Crystals that contain oxygen and their maximum atomic spin moments

This table covers maximum atomic spin moments for 6 crystals that contain oxygen. The numbers come from calculations. They were run in VASP with r2SCAN+D3(BJ). A separate method was used for the structures. They were relaxed with PBE first. The mean atomic mass is known from the formula alone. The calculations do not produce it.

```
crystal             mean atomic mass (u)  max. spin moment of an atom (μB)
GaCuO2 (Cmmm)                       41.3                             0.071
CuO2 (Fd-3m)                        31.8                             0.347
ZnIn4CuO8 (F-43m)                   51.2                             0.629
CdCuGe2O6 (R3)                      41.7                             0.644
BaSrDySbO6 (F-43m)                  60.5                             4.826
SrDyPbSbO6 (F-43m)                  67.5                             4.832
```

Among these crystals, SrDyPbSbO6 has the largest maximum atomic spin moment. GaCuO2 has the smallest one. A higher mean atomic mass mostly goes with a larger maximum atomic spin moment. The link is not strict. An exception is GaCuO2 compared with CuO2. Its mean atomic mass is higher: 41.3 u versus 31.8 u. Its maximum atomic spin moment is smaller: 0.071 μB versus 0.347 μB.

Calculations like these leave one question open. Can each crystal actually be made? They do not say, and some crystals here are only predicted.